Density of states near the Fermi level and work function of films with (100) faces

Below are the density of states near the Fermi level and work function of 12 films with (100) faces. The calculations used rev-vdW-DF2 as implemented in VASP. Structure relaxation was done separately, with r2SCAN, before these runs.

```
crystal          crystal structure    film  DOS within 0.2 eV of the Fermi level (states/eV per atom)  work function (eV)
TiNbSi2Ge2(100)                 C2   8.5 Å                                                       0.54               4.459
NbAl3(100)                  I4/mmm   9.6 Å                                                       0.47               4.551
YRu2Si2(100)                I4/mmm   4.1 Å                                                       0.98               4.563
TiWSi2(100)                 Pmn2_1   7.9 Å                                                       0.76               4.566
TaW2Mo2(100)                  C2/m  19.4 Å                                                       0.63               4.612
InBiS2(100)                 P2_1/m  12.5 Å                                                       0.14               4.716
VNi2(100)                     Immm   3.7 Å                                                       1.54               4.746
NiGe(100)                     Pnma  10.6 Å                                                       0.45               4.836
Al4CoNiRu2(100)             I4/mmm  10.4 Å                                                       0.64               5.006
ThSb2(100)                  P4/nmm   4.4 Å                                                       0.50               5.076
Pt2SiGe(100)                  Pmma   4.9 Å                                                       0.17               5.145
RuWO4(100)                    Cmmm  13.5 Å                                                       0.60               5.929
```

The density of states near the Fermi level ranges from 0.14 states/eV per atom for InBiS2(100) to 1.54 states/eV per atom for VNi2(100). The work function does not follow the density of states near the Fermi level in any clear way here. Averaged over the 3 crystals that contain nickel, the density of states near the Fermi level is 0.88 states/eV per atom. For the rest it is 0.53 states/eV per atom.